Calculated density, mean nearest-neighbour distance and net spin moment per atom of crystals that contain nickel

The table below lists the density, mean nearest-neighbour distance and net spin moment per atom of 15 crystals that contain nickel, which we calculate with PBE in Quantum ESPRESSO. We take the mean atomic mass from the formula, not from the calculations.

```json
[
  {"crystal": "MgNi2O4 (spinel)", "density (g/cm³)": 4.788, "mean nearest-neighbour distance (Å)": 1.9712, "mean atomic mass (u)": 29, "net moment per atom (μB)": 0.3},
  {"crystal": "Ni2CuO4 (spinel)", "density (g/cm³)": 5.900, "mean nearest-neighbour distance (Å)": 1.9489, "mean atomic mass (u)": 35, "net moment per atom (μB)": 0.1},
  {"crystal": "Ba2LaNi3O7 (Pmmm)", "density (g/cm³)": 6.506, "mean nearest-neighbour distance (Å)": 2.1174, "mean atomic mass (u)": 54, "net moment per atom (μB)": 0.2},
  {"crystal": "Cr5NiTe6 (P-3m1)", "density (g/cm³)": 6.732, "mean nearest-neighbour distance (Å)": 2.8060, "mean atomic mass (u)": 90, "net moment per atom (μB)": 1.5},
  {"crystal": "La2MnNiO6 (Fm-3m)", "density (g/cm³)": 6.971, "mean nearest-neighbour distance (Å)": 2.0741, "mean atomic mass (u)": 49, "net moment per atom (μB)": 0.5},
  {"crystal": "Fe2Ni2N (P4/mmm)", "density (g/cm³)": 7.539, "mean nearest-neighbour distance (Å)": 2.0369, "mean atomic mass (u)": 49, "net moment per atom (μB)": 1.3},
  {"crystal": "Fe3Ni (Cu3Au type)", "density (g/cm³)": 8.048, "mean nearest-neighbour distance (Å)": 2.5460, "mean atomic mass (u)": 57, "net moment per atom (μB)": 2.1},
  {"crystal": "BaZrNi10 (P6/mmm)", "density (g/cm³)": 8.106, "mean nearest-neighbour distance (Å)": 2.4900, "mean atomic mass (u)": 68, "net moment per atom (μB)": 0.3},
  {"crystal": "CoNi3B2 (Fmm2)", "density (g/cm³)": 8.117, "mean nearest-neighbour distance (Å)": 2.1242, "mean atomic mass (u)": 43, "net moment per atom (μB)": 0.2},
  {"crystal": "FeCoNi2 (Heusler)", "density (g/cm³)": 8.524, "mean nearest-neighbour distance (Å)": 2.4490, "mean atomic mass (u)": 58, "net moment per atom (μB)": 1.5},
  {"crystal": "FeNi3 (Fm-3m)", "density (g/cm³)": 8.590, "mean nearest-neighbour distance (Å)": 2.4419, "mean atomic mass (u)": 58, "net moment per atom (μB)": 1.1},
  {"crystal": "VNi2Sn (Heusler)", "density (g/cm³)": 8.625, "mean nearest-neighbour distance (Å)": 2.6182, "mean atomic mass (u)": 72, "net moment per atom (μB)": 0.2},
  {"crystal": "Mn6NiIrN2 (Fm-3m)", "density (g/cm³)": 8.770, "mean nearest-neighbour distance (Å)": 2.0911, "mean atomic mass (u)": 61, "net moment per atom (μB)": 1.8},
  {"crystal": "NiCu (C2/m)", "density (g/cm³)": 8.972, "mean nearest-neighbour distance (Å)": 2.4766, "mean atomic mass (u)": 61, "net moment per atom (μB)": 0.1},
  {"crystal": "FeNi6Pt (Fm-3m)", "density (g/cm³)": 10.687, "mean nearest-neighbour distance (Å)": 2.5492, "mean atomic mass (u)": 75, "net moment per atom (μB)": 0.9}
]
```

In most cases, a higher mean atomic mass goes together with a larger mean nearest-neighbour distance. Compare Mn6NiIrN2 with Fe3Ni: Mn6NiIrN2 has the higher mean atomic mass, 61 u against 57 u, while its mean nearest-neighbour distance of 2.0911 Å is smaller than the 2.5460 Å of Fe3Ni. Cr5NiTe6 shows the largest mean nearest-neighbour distance in the table, at 2.8060 Å, while Ni2CuO4 has the smallest, at 1.9489 Å. Whether all of these crystals can be made remains open, since calculations of this kind do not show it. Some exist only on paper.